# Crystals of space group P-31m: calculated lattice parameter c, density and band gap

We calculated the lattice parameter c, density and band gap of 8 crystals of space group P-31m with RPBE in SIESTA. The results are collected in the table below.

| crystal | c (Å) | density (g/cm³) | band gap (eV) |
|---|---|---|---|
| PbAs2O6 | 5.6124 | 6.03 | 1.92 |
| CdAs2O6 | 5.0500 | 5.43 | 1.45 |
| NiAs2Se6 | 5.2785 | 5.42 | 0.00 |
| NiAs2O6 | 4.5498 | 5.29 | 1.03 |
| SrSb2O6 | 5.5391 | 4.97 | 2.39 |
| MnAs2O6 | 4.8039 | 4.88 | 0.57 |
| SrAs2O6 | 5.5566 | 4.53 | 2.81 |
| NiAs2S6 | 5.0608 | 3.82 | 0.00 |

In this table, the density and the lattice parameter c show no clear relation. Among these crystals, the density ranges from 3.82 g/cm³ for NiAs2S6 to 6.03 g/cm³ for PbAs2O6. A band gap from RPBE is usually smaller than the measured band gap of the same crystal.